# Calculated maximum zone-centre phonon frequency without LO shift, minimum optical phonon frequency and band gap of crystals that contain calcium

Calculations with PBEsol in GPAW give the maximum zone-centre phonon frequency without LO shift, minimum optical phonon frequency and band gap of the 7 crystals that contain calcium listed below. The column of mean atomic masses is derived from the formulas rather than computed.

```
crystal     structure  max. phonon at Γ, no LO shift (cm⁻¹)  mean atomic mass (u)  min. optical phonon at Γ (cm⁻¹)  band gap (eV)
Ca3CS           Pm-3m                                 406.0                    33                             −106          0.000
Ca2Si            Pnma                                 263.6                    36                               94          0.149
CaSiGe            R3m                                 329.7                    47                              150          0.000
CaYAsS         P4/mmm                                 255.3                    59                              107          0.000
CaMg2BiP         P3m1                                 292.0                    66                              102          0.609
Na3CaLuSe4      P-43m                                 263.9                    67                               31          2.295
Ca3BiP          Pm-3m                                 360.7                    72                               20          0.158
```

Crystals with a larger band gap mostly have a higher mean atomic mass as well. Ca2Si and CaYAsS go against the tendency. With 0.149 eV against 0.000 eV, the band gap of Ca2Si is larger, while its mean atomic mass, 36 u, is lower than that of CaYAsS, 59 u. Phonon frequencies below zero in the table are imaginary frequencies. Their presence means the structure cannot be stable in this form.